Band gaps for a set of crystals of space group Fd-3m

The entries in the table are the band gaps of 9 crystals of space group Fd-3m, computed with PBE in FLEUR MaX-R8.1. The geometries entering these calculations come from an earlier relaxation with PBEsol. No calculation enters the mean atomic mass. It follows from the formula of each crystal.

| crystal | band gap (eV) | mean atomic mass (u) |
|---|---|---|
| La2Ti2O7 | 2.91 | 44.14 |
| LiGa | 0.00 | 38.33 |
| Hf2CN | 0.00 | 95.75 |
| Pb2SeS | 0.25 | 131.36 |
| La2Hf2O7 | 4.28 | 67.89 |
| Ta2Cd2O7 | 2.13 | 63.52 |
| La2Zr2O7 | 3.95 | 52.02 |
| NaIn | 0.00 | 68.91 |
| V2C | 0.00 | 37.96 |

Only one element differs between the members of the series La2Ti2O7 2.91 eV, La2Zr2O7 3.95 eV, La2Hf2O7 4.28 eV, moving down a group, and the band gap increases throughout. If the crystals are sorted by mean atomic mass, their band gap shows no clear pattern. In mean atomic mass, La2Hf2O7 and NaIn hardly differ (67.89 u against 68.91 u). In band gap, however, they are well apart, at 4.28 eV and 0.00 eV.